We calculated the bulk modulus, mean nearest-neighbour distance, band gap and Young's modulus of 7 crystals of space group P-4m2 that contain sulfur. The method was PBE, and the runs were done in the unnamed plane-wave code.

| crystal | bulk modulus (GPa) | mean nearest-neighbour distance (Å) | band gap (eV) | Young's modulus (GPa) |
|---|---|---|---|---|
| ZnHgTeS | 46.49 | 2.5625 | 0.000 | 39 |
| MgMnS2 | 55.40 | 2.4093 | 2.088 | 50 |
| MgHgS2 | 52.59 | 2.5007 | 1.082 | 47 |
| MnHgS2 | 55.66 | 2.4677 | 0.000 | 44 |
| CdHgTeS | 41.57 | 2.6769 | 0.000 | 36 |
| CuHgTeS | 52.00 | 2.4707 | 0.000 | 31 |
| CdHgS2 | 51.81 | 2.5739 | 0.223 | 45 |

- Put the mean nearest-neighbour distance next to the bulk modulus. Where the mean nearest-neighbour distance is larger, the bulk modulus is mostly lower.
- Not every pair follows this. For MgHgS2, the mean nearest-neighbour distance is 2.5007 Å, above the 2.4707 Å of CuHgTeS. But the bulk modulus of MgHgS2 is 52.59 GPa, which is higher than the 52.00 GPa of CuHgTeS.
- In the table, CdHgTeS has the largest mean nearest-neighbour distance. That value is 2.6769 Å. At the other end sits MgMnS2, with 2.4093 Å.

Band gaps calculated with PBE are usually smaller than measured ones.